How single layers compare in ionisation energy and minimum direct gap

This table gathers 6 single layers and gives the ionisation energy and minimum direct gap of each, as PBE+D3 predicts them in SIESTA. All calculations start from crystal structures that PBE+D3(BJ) has already relaxed.

| crystal | ionisation energy (eV) | minimum direct gap (eV) |
|---|---|---|
| AlAgCl4 | 6.4 | 3.6 |
| CaCdI4 | 6.4 | 2.7 |
| Ga5In3Se8 | 5.8 | 1.9 |
| MgSbSe3 | 6.0 | 1.2 |
| GeSnSe4 | 5.7 | 0.5 |
| Bi2Se3 | 6.0 | 1.4 |

Crystals with a higher ionisation energy mostly have a larger minimum direct gap as well. The trend does not hold for MgSbSe3 and Ga5In3Se8. The ionisation energy of MgSbSe3 (6.0 eV) exceeds that of Ga5In3Se8 (5.8 eV), while the minimum direct gap of MgSbSe3 (1.2 eV) is smaller than the 1.9 eV of Ga5In3Se8.